Calculated maximum shift of a host atom and defect formation energy for antimony vacancies in crystals that contain antimony

This record gives calculated maximum shift of a host atom and defect formation energy for 8 antimony vacancies in crystals that contain antimony. The calculations were run in SevenNet with SevenNet-l3i5.

| crystal | crystal structure | defect | max. shift of a host atom (Å) | defect formation energy (eV) |
|---|---|---|---|---|
| Mg3Sb2P4 | P-43m | Sb vacancy (site 1 of 2), cell of 35 atoms | 0.3 | -1.4 |
| Sb2Te2Se | – | Sb vacancy (next to 3 Se and 3 Te), sheet, cell of 34 atoms | 0.4 | 0.9 |
| Ga2In3Sb2As3 | R3m | Sb vacancy (next to 4 In), cell of 29 atoms | 0.7 | 1.1 |
| Al4InSb5 | R3m | Sb vacancy (site 3 of 5), cell of 29 atoms | 2.8 | 1.8 |
| CoSb3 | Im-3 | Sb vacancy, cell of 31 atoms | 0.2 | 2.1 |
| AlGa4InSb6 | R3 | Sb vacancy (next to 4 Ga), cell of 23 atoms | 1.0 | 2.1 |
| Al2GaIn2Sb5 | R3m | Sb vacancy (next to 1 Al and 3 Ga), cell of 29 atoms | 0.9 | 2.1 |
| SrCuSb | P6_3/mmc | Sb vacancy, cell of 23 atoms | 0.1 | 2.6 |

The upper end of the defect formation energy range was 2.6 eV, for the Sb vacancy in SrCuSb. The lower end was -1.4 eV, for the Sb vacancy in Mg3Sb2P4. The data showed no consistent trend between the maximum shift of a host atom and the defect formation energy.

Only neutral defects were considered. The energies given assumed that atoms were exchanged with the pure elements.